The volume per atom, density of states near the Fermi level and electron–phonon coupling constant shown below were not measured but calculated, with r2SCAN in the unnamed code, for 6 crystals of four elements.

```json
[
  {"crystal": "ZrAlWC", "structure": "P6_3mc", "volume per atom (Å³)": 14.9, "DOS within 0.2 eV of the Fermi level (states/eV per atom)": 0.46, "electron–phonon coupling λ": 0.564},
  {"crystal": "TiVCN", "structure": "R3m", "volume per atom (Å³)": 9.3, "DOS within 0.2 eV of the Fermi level (states/eV per atom)": 0.41, "electron–phonon coupling λ": 0.778},
  {"crystal": "HfTi2NiSi4", "structure": "Pm", "volume per atom (Å³)": 15.2, "DOS within 0.2 eV of the Fermi level (states/eV per atom)": 0.54, "electron–phonon coupling λ": 0.631},
  {"crystal": "Ta2NbCN2", "structure": "Amm2", "volume per atom (Å³)": 11.6, "DOS within 0.2 eV of the Fermi level (states/eV per atom)": 0.22, "electron–phonon coupling λ": 0.342},
  {"crystal": "TiVSi2Ge2", "structure": "F222", "volume per atom (Å³)": 14.1, "DOS within 0.2 eV of the Fermi level (states/eV per atom)": 0.32, "electron–phonon coupling λ": 0.215},
  {"crystal": "ZrHfTi2Si4", "structure": "Pm", "volume per atom (Å³)": 16.1, "DOS within 0.2 eV of the Fermi level (states/eV per atom)": 0.26, "electron–phonon coupling λ": 0.137}
]
```

Reading down the column, we find that the electron–phonon coupling constant is largest for TiVCN, at 0.778, and smallest for ZrHfTi2Si4, at 0.137. The electron–phonon coupling constant and the density of states near the Fermi level generally go up together here: where the electron–phonon coupling constant is larger, the density of states near the Fermi level is usually higher too. The comparison of TiVCN with ZrAlWC goes against the trend. Although TiVCN has the larger electron–phonon coupling constant of the two, 0.778 rather than 0.564, its density of states near the Fermi level is lower: 0.41 states/eV per atom against 0.46 states/eV per atom.